# Transverse speed of sound and longitudinal speed of sound of crystals that contain aluminium

The table lists the transverse speed of sound and longitudinal speed of sound of 14 crystals that contain aluminium. All values were calculated with PET-OMat-S in UPET 0.3.1.

```
crystal             transverse speed of sound (km/s)  longitudinal speed of sound (km/s)
AlGa5Bi6 (Cm)                                  1.693                                 3.0
AlInAuAs3 (Cm)                                 1.179                                 3.4
Al3InAg4Se8 (C2)                               1.771                                 3.8
Al2GaInSb4 (Pm)                                2.258                                 4.0
Al3GaSb2As2 (Fmm2)                             2.783                                 4.8
Al2Ga2P3Cl3 (C2)                               2.929                                 5.4
TiAl2CoCu2 (Amm2)                              2.334                                 5.4
Al2Ga2AsP3 (Amm2)                              3.612                                 6.2
Al3As2P (Cc)                                   3.599                                 6.3
Al2InP3 (Cmc2_1)                               3.570                                 6.3
Al3GaRu2 (C2)                                  3.541                                 6.3
ZrAl3 (I4/mmm)                                 4.309                                 7.0
Y2Al4GaInN8 (C2/m)                             4.401                                 7.7
AlB2AsP2 (I-4m2)                               4.942                                 8.2
```

There is a trend in the table. Crystals with a higher longitudinal speed of sound tend to have a higher transverse speed of sound. The trend does not hold for Al2InP3 and Al2Ga2AsP3. Al2InP3 has a longitudinal speed of sound of 6.3 km/s and Al2Ga2AsP3 one of 6.2 km/s. Still, the transverse speed of sound of Al2InP3 is lower: 3.570 km/s against 3.612 km/s. We split the table into two groups. The 5 crystals that contain phosphorus have a mean longitudinal speed of sound of 6.5 km/s. The others average 5.0 km/s.